Calculations with WC, carried out in Quantum ESPRESSO 7.5, give the minimum direct gap and mean nearest-neighbour distance of the 13 crystals of three elements listed below.

| crystal | structure | minimum direct gap (eV) | mean nearest-neighbour distance (Å) |
|---|---|---|---|
| GaInN2 | P3m1 | 0.237 | 1.995 |
| Zn3TeS2 | P3m1 | 0.241 | 2.366 |
| LiCdP | half-Heusler | 0.579 | 2.621 |
| ZrRuN2 | R-3m | 0.711 | 2.179 |
| LiCoO2 | R-3m | 1.156 | 1.955 |
| ZrSO | half-Heusler | 1.519 | 2.481 |
| InHO2 | Pa-3 | 1.655 | 1.456 |
| TiCoSb | half-Heusler | 1.802 | 2.519 |
| BaTiO3 | cubic perovskite | 1.923 | 2.156 |
| LiMgP | half-Heusler | 2.334 | 2.597 |
| KAlO2 | Fd-3m | 2.954 | 2.135 |
| NaLiO | P4/nmm | 3.220 | 2.135 |
| CsAlO2 | Fd-3m | 4.379 | 2.161 |

LiCdP has the largest mean nearest-neighbour distance in the table, 2.621 Å, and InHO2 the smallest mean nearest-neighbour distance, 1.456 Å. Judging from these values, minimum direct gap and mean nearest-neighbour distance are not related in any evident manner.